### Density, transverse speed of sound and shear modulus of crystals that contain nickel from calculation

In what follows, 9 crystals that contain nickel are compared by their density, transverse speed of sound and shear modulus, all calculated with PBE in VASP 6.6.1. Densities from PBE are usually slightly too low, because the volumes it gives are slightly larger than measured.

| crystal | density (g/cm³) | transverse speed of sound (km/s) | shear modulus (GPa) |
|---|---|---|---|
| NiCuTe2 (P-3m1) | 7.943 | 1.89 | 28 |
| NiF2 (P4_2/mnm) | 4.669 | 2.96 | 41 |
| NiPd (P-3m1) | 10.243 | 2.22 | 50 |
| Ni3Sb (Cu3Au type) | 9.487 | 2.56 | 62 |
| NiH (rock salt) | 7.691 | 2.99 | 69 |
| HfNiSi (half-Heusler) | 9.107 | 3.10 | 88 |
| Ni2CuIr (Pmmm) | 12.726 | 2.62 | 88 |
| TaNi2Ru (P4/mmm) | 12.545 | 2.98 | 111 |
| CoNiW2 (Pmmm) | 15.165 | 2.81 | 120 |

At the top of the range in density stands CoNiW2 with 15.165 g/cm³, while NiF2, with 4.669 g/cm³, sits at the bottom. Where the shear modulus is higher, the density is usually higher too. An exception appears with NiH and NiPd. Although NiH has the higher shear modulus (69 GPa against 50 GPa), its density of 7.691 g/cm³ is lower than the 10.243 g/cm³ of NiPd.